**Values of density and mean nearest-neighbour distance in a set of crystals of space group Fd-3m**

We calculated the density and mean nearest-neighbour distance of 8 crystals of space group Fd-3m with PET-OMAD-S, using UPET 0.3.1, and list them in the following table. Mean atomic masses follow directly from the formulas and are not calculation results.

| crystal | density (g/cm³) | mean atomic mass (u) | mean nearest-neighbour distance (Å) |
|---|---|---|---|
| AuPt | 20.49 | 196 | 2.822 |
| TaWC2 | 15.23 | 97 | 2.192 |
| Sn3N4 | 7.41 | 59 | 2.122 |
| Zr3N4 | 5.87 | 47 | 2.118 |
| RbW2O6 | 6.62 | 61 | 2.075 |
| Ge3N4 | 6.54 | 39 | 1.923 |
| Si3N4 | 4.01 | 20 | 1.807 |
| SiO2 | 1.94 | 20 | 1.610 |

SiO2 sits at the bottom of the density range with 1.94 g/cm³, and AuPt at the top with 20.49 g/cm³. Crystals with a higher density tend to have a higher mean atomic mass as well.

Compared with RbW2O6, Sn3N4 has a higher density (7.41 g/cm³ versus 6.62 g/cm³) and yet a lower mean atomic mass (59 u versus 61 u). Although the atoms of RbW2O6 are heavier, its density is below that of Sn3N4. Its volume per atom of 15.31 Å³, compared with 13.19 Å³ for Sn3N4, accounts for this.